### Results for crystals that contain iron: net spin moments per atom

Calculations with PBE, run in VASP, provide the net spin moments per atom of the 13 crystals that contain iron below. The geometries rest on a prior relaxation with PBEsol, a different method from the one used for the values. The formula of each crystal fixes its mean atomic mass, so this column is not a calculated result.

| crystal | net moment per atom (μB) | mean atomic mass (u) |
|---|---|---|
| Fe2Ni5Pt (P4/mmm) | 1.188 | 75.0 |
| FeCo2Ni3 (C2/m) | 1.313 | 58.3 |
| MnFe3Ni12 (P4/mmm) | 1.201 | 57.9 |
| MgFeF4 (Cmmm) | 0.667 | 26.0 |
| Mn3Zn4Fe (P4/mmm) | 1.316 | 60.3 |
| FeNi2 (I4/mmm) | 1.246 | 57.7 |
| Sr4Fe3WO12 (P4/mmm) | 0.549 | 44.7 |
| Li4Fe3CoO8 (R-3m) | 0.838 | 23.9 |
| FeCoNi2 (Pmm2) | 1.374 | 58.0 |
| FeCoB (Fmmm) | 0.923 | 41.9 |
| Fe2Co3Pt (Pmm2) | 1.733 | 80.6 |
| Fe4Pt (I4/mmm) | 2.193 | 83.7 |
| Fe2PdPt (Pmmm) | 1.614 | 103.3 |

The table shows a tendency for the mean atomic mass to be higher when the net spin moment per atom is larger. Compared with Fe2Ni5Pt, FeCoNi2 has a larger net spin moment per atom (1.374 μB against 1.188 μB) and still a mean atomic mass that is lower (58.0 u against 75.0 u). The mean net spin moment per atom is 1.682 μB for the 4 crystals that contain platinum and 1.047 μB for all other entries. No crystal here exceeds Fe4Pt in net spin moment per atom (2.193 μB), and none falls below Sr4Fe3WO12 (0.549 μB).